Collected here are the change in volume per atom and density of states near the Fermi level of 13 point defects in crystals that contain molybdenum, as obtained from PBE calculations in VASP 6.6.1.

```
crystal     crystal structure                                                               defect  change in volume (%)  DOS within 0.4 eV of the Fermi level (states/eV per atom)
MoSi7C8                   R3m                                                              3.12% N                  −0.4                                                      0.158
Nb2WMo                   Pmm2                                                               25% Pb                   4.1                                                      0.660
Mo                        bcc                                           Ni-doped, cell of 32 atoms                  −0.8                                                      0.728
WMoSi2Ge2                P4mm                                            V-doped, cell of 24 atoms                  −0.6                                                      0.243
TiMoN2                  P-6m2                    5.56% C, +0.8% biaxial strain in the (0001) plane                   0.2                                                      0.364
MoSi2                  I4/mmm                                                               20% Ta                   1.8                                                      0.228
TaMo                     Cmmm                                                             6.25% Fe                  −0.8                                                      0.742
MoP                   WC type  S-doped, −0.8% biaxial strain in the (0001) plane, cell of 36 atoms                  −0.1                                                      0.382
W3MoN4                  P-6m2                                            C-doped, cell of 24 atoms                   0.0                                                      0.516
TaCo6Mo                P4/mmm                                           Nb-doped, cell of 32 atoms                   0.3                                                      0.991
WMo3Si4Ge4               P4mm                                           As-doped, cell of 24 atoms                   1.0                                                      0.225
WMoN2                P6_3/mmc                                                             12.5% Sn                   2.1                                                      0.426
WMo3N4                  P-3m1                                           Sb-doped, cell of 32 atoms                   2.6                                                      0.406
```

Comparing change in volume per atom with density of states near the Fermi level across the table reveals no clear pattern.